The following table holds results for 10 crystals that contain indium, namely their formation energy and shear modulus. These were computed with PET-OMat-S in UPET.

| crystal | structure | formation energy (eV/atom) | shear modulus (GPa) |
|---|---|---|---|
| Al2Ga3InP6 | P-4m2 | −0.446 | 45.0 |
| Li2InPd | F-43m | −0.499 | 17.1 |
| InP | NiAs type | 0.072 | 15.2 |
| AlInAsP | Pmn2_1 | −0.377 | 35.0 |
| In4TeSeS4 | P1 | −0.431 | 15.3 |
| Al2Ga3In5As10 | Pm | −0.293 | 30.3 |
| Zr2InNiAu | Cmmm | −0.538 | 50.3 |
| CaAlIn | Imma | −0.327 | 27.1 |
| Ga4InSb3As2 | R3m | −0.184 | 28.3 |
| Ga4In2AsN5 | Cm | −0.149 | 60.1 |

Looking at the formation energy column, InP comes out on top with 0.072 eV/atom and Zr2InNiAu at the bottom with −0.538 eV/atom. In this table, the shear modulus and the formation energy show no clear relation to each other. Whether each of these crystals can be made is not something these calculations show, and some exist only on paper.